## Films with (11-20) faces that contain nitrogen: band gap and electron affinity

With LAK in VASP 6.6.1, we calculate the band gap and electron affinity of 9 films with (11-20) faces that contain nitrogen and list them below. All structures here are relaxed beforehand with PBE.

\begin{tabular}{lrrrr}
\hline
crystal & crystal structure & film & band gap (eV) & electron affinity (eV) \\
\hline
MgSiN2(11-20) & P3m1 & 9.3 Å & 2.18 & 2.8 \\
Al2PN(11-20) & P3m1 & 8.7 Å & 1.78 & 3.6 \\
GaAlN2(11-20) & P3m1 & 9.5 Å & 2.78 & 3.3 \\
AlB3N4(11-20) & P3m1 & 6.8 Å & 2.63 & 2.9 \\
InN(11-20) & wurtzite & 7.1 Å & 0.77 & 4.8 \\
AlN(11-20) & wurtzite & 11.0 Å & 3.51 & 2.6 \\
In2PN(11-20) & P3m1 & 5.8 Å & 0.82 & 4.6 \\
B2PN(11-20) & R3m & 5.8 Å & 1.57 & 4.1 \\
ScAl2InN4(11-20) & R-3m & 6.2 Å & 0.38 & 4.3 \\
\hline
\end{tabular}

Where the band gap is larger, the electron affinity tends to be smaller. The tendency fails for GaAlN2(11-20) against MgSiN2(11-20): the band gap of GaAlN2(11-20) is larger (2.78 eV versus 2.18 eV), and still its electron affinity is larger (3.3 eV versus 2.8 eV). The band gap is largest for AlN(11-20) and smallest for ScAl2InN4(11-20): 3.51 eV against 0.38 eV.